Crystals of the CsCl type: band gaps

The band gaps shown for these 8 crystals of the CsCl type come from r2SCAN0 calculations run in VASP. The column of mean atomic mass is taken from the formula of each crystal.

```
crystal	mean atomic mass (u)	band gap (eV)
PbTe	167.4	0.00
AgCl	71.7	3.12
NaI	74.9	4.38
CsI	129.9	5.87
RbBr	82.7	6.40
CsBr	106.4	6.74
KCl	37.3	7.54
CsCl	84.2	7.72
```

No clear link between the mean atomic mass and the band gap appears in these data. The band gap decreases steadily along CsCl 7.72 eV, CsBr 6.74 eV, CsI 5.87 eV, where only one element changes down its group.